## Results for single layers that contain chlorine: maximum atomic spin moment and ionisation energy

Each row below is one of 10 single layers that contain chlorine, with its maximum atomic spin moment and ionisation energy as calculated by VASP 6.6.1 using HSE06. The geometries going into these calculations come from a prior relaxation with PBEsol.

<table>
<tr><th>crystal</th><th>max. spin moment of an atom (μB)</th><th>ionisation energy (eV)</th></tr>
<tr><td>MnCl2</td><td>4.564</td><td>7.6</td></tr>
<tr><td>MnCdCl4</td><td>4.556</td><td>7.8</td></tr>
<tr><td>MnNi2Cl6</td><td>4.538</td><td>7.6</td></tr>
<tr><td>VCrCl6</td><td>3.001</td><td>7.8</td></tr>
<tr><td>CrCl3</td><td>2.989</td><td>8.4</td></tr>
<tr><td>CoCl2</td><td>2.653</td><td>7.8</td></tr>
<tr><td>VCl3</td><td>1.896</td><td>7.9</td></tr>
<tr><td>NiCl2O8</td><td>1.757</td><td>9.9</td></tr>
<tr><td>CdNi2Cl6</td><td>1.630</td><td>8.2</td></tr>
<tr><td>NiCl2</td><td>1.616</td><td>8.0</td></tr>
</table>

The maximum atomic spin moment spans from 1.616 μB for NiCl2 up to 4.564 μB for MnCl2. On the whole, ionisation energy and maximum atomic spin moment move in opposite directions here: a higher ionisation energy usually comes with a smaller maximum atomic spin moment.

The trend does not hold for CrCl3 and VCl3. CrCl3 has a higher ionisation energy than VCl3 (8.4 eV and 7.9 eV). Its maximum atomic spin moment of 2.989 μB is still larger than the 1.896 μB of VCl3. If you split the table, the 3 crystals that contain manganese come to a mean maximum atomic spin moment of 4.553 μB, compared with 2.220 μB for the rest.